Calculated with MACE-MPA-0+D3(BJ) in MACE 0.3.16, the mean nearest-neighbour distance and layer spacing of 9 sheets that contain tellurium are collected in the table below.

| crystal | form | mean nearest-neighbour distance (Å) | layer spacing (Å) |
|---|---|---|---|
| MoTeSe | 2 layers | 2.61 | 6.7656 |
| In6TeSe2S3 | 2 layers | 2.62 | 8.5359 |
| WMoTe4 | 4 layers | 2.71 | 7.0253 |
| Sb4Te3S3 | 2 layers | 2.80 | 9.4532 |
| InTe | 3 layers | 2.82 | 8.8834 |
| MnBi2Te2Se2 | 2 layers | 2.85 | 13.2757 |
| BiSb3Te4Se2 | 2 layers | 2.98 | 9.8864 |
| InBi2SbTe6 | 2 layers | 3.00 | 10.0338 |
| BiSbTe2Se | parallel, Te over Se | 3.01 | 9.9661 |

In most cases, the crystals whose layer spacing is larger also have a larger mean nearest-neighbour distance. Against the tendency, MnBi2Te2Se2 has a larger layer spacing than BiSbTe2Se (13.2757 Å against 9.9661 Å) and still a mean nearest-neighbour distance that is smaller, 2.85 Å against 3.01 Å.